Density, band gap and volume per atom of crystals that contain aluminium

This entry covers 7 crystals that contain aluminium. Their density, band gap and volume per atom were calculated with r2SCAN+D3(BJ), using VASP 6.6.1.

```
crystal           density (g/cm³)  band gap (eV)  volume per atom (Å³)
AlPbTe3 (P-31m)             6.514          0.000                  31.5
AlGa3Sb4 (R3m)              5.250          0.628                  28.6
Al2TeSe (P6_3mc)            3.861          1.251                  28.0
AlSb (Pa-3)                 4.644          0.329                  26.6
MgAl2H8 (P-3m1)             1.090          5.240                  12.0
Ga3AlN4 (Pm)                5.474          2.920                  11.1
AlB3N4 (Pmm2)               2.320          2.967                  10.3
```

Where the volume per atom is larger, the band gap is mostly smaller. Compare AlGa3Sb4 with AlSb. The volume per atom of AlGa3Sb4 is larger, at 28.6 Å³ versus 26.6 Å³. Its band gap, at 0.628 eV versus 0.329 eV, is larger all the same. The largest volume per atom here is 31.5 Å³, for AlPbTe3. The smallest is 10.3 Å³, for AlB3N4.